**Point defects in crystals that contain oxygen and their gap between filled and empty levels, maximum shift of a host atom and maximum atomic spin moment**

The unnamed code was used with PBE for all entries. The table holds gap between filled and empty levels, maximum shift of a host atom and maximum atomic spin moment. It covers 8 point defects in crystals that contain oxygen.

| crystal | crystal structure | defect | gap between filled and empty levels (eV) | max. shift of a host atom (Å) | max. spin moment of an atom (μB) |
|---|---|---|---|---|---|
| Li2MgMn3O8 | R-3m | Li-on-Mn antisite, cell of 28 atoms | 0.00 | 0.184 | 2.438 |
| VS2O8 | R3 | Li interstitial, cell of 34 atoms | 0.02 | 0.253 | 1.176 |
| MgZnO2 | Cmmm | Mg vacancy, cell of 31 atoms | 0.00 | 0.301 | 0.312 |
| YTaO4 | P2_1 | Y interstitial, cell of 25 atoms | 0.26 | 0.508 | 0.172 |
| NaLiTaNbO6 | R3 | Nb vacancy, cell of 39 atoms | 0.27 | 0.539 | 0.563 |
| FeSbO4 | I-4m2 | Sb vacancy, cell of 35 atoms | 0.16 | 0.580 | 3.565 |
| Sc2P3H3O9 | P6_3/m | Sc vacancy, cell of 33 atoms | 0.26 | 0.660 | 0.370 |
| MnO | R-3m | O interstitial, +4.5% biaxial strain in the (0001) plane, cell of 33 atoms | 0.50 | 0.725 | 3.945 |

A larger maximum shift of a host atom mostly goes with a larger gap between filled and empty levels. The link is not strict. The Sb vacancy in FeSbO4 and the Y interstitial in YTaO4 break this trend. The Sb vacancy in FeSbO4 has the larger maximum shift of a host atom of the two, 0.580 Å against 0.508 Å. Yet its gap between filled and empty levels is smaller: 0.16 eV against 0.26 eV.